**Crystals that contain carbon: maximum atomic spin moments**

We calculate the maximum atomic spin moments of 8 crystals that contain carbon with HSE03, running the unnamed code, and collect the results in this table. A prior relaxation with PBEsol provides the crystal structures for these calculations. The mean atomic mass does not come from the calculations. It follows directly from the formula.

```
crystal      structure  max. spin moment of an atom (μB)  mean atomic mass (u)
MnCdC2O6           R-3                              4.27                 28.74
ZrHfCr2C2N2       P3m1                              2.36                 53.22
MgMnC2O6           R-3                              4.30                 19.93
HfCrCN            P3m1                              2.39                 64.13
ZrCrCN            P3m1                              2.31                 42.31
MnCoC2O6           R-3                              4.26                 23.39
TiVCN             P3m1                              0.74                 31.21
MnNiC2O6           R-3                              4.26                 23.36
```

The data show a tendency for the mean atomic mass to fall as the maximum atomic spin moment rises, so crystals with a larger maximum atomic spin moment mostly show a lower mean atomic mass. HfCrCN and TiVCN run against this tendency: HfCrCN has the larger maximum atomic spin moment (2.39 μB against 0.74 μB), yet its mean atomic mass is higher (64.13 u against 31.21 u). Calculations of this kind cannot tell whether every crystal here can be made. Some of them exist only on paper.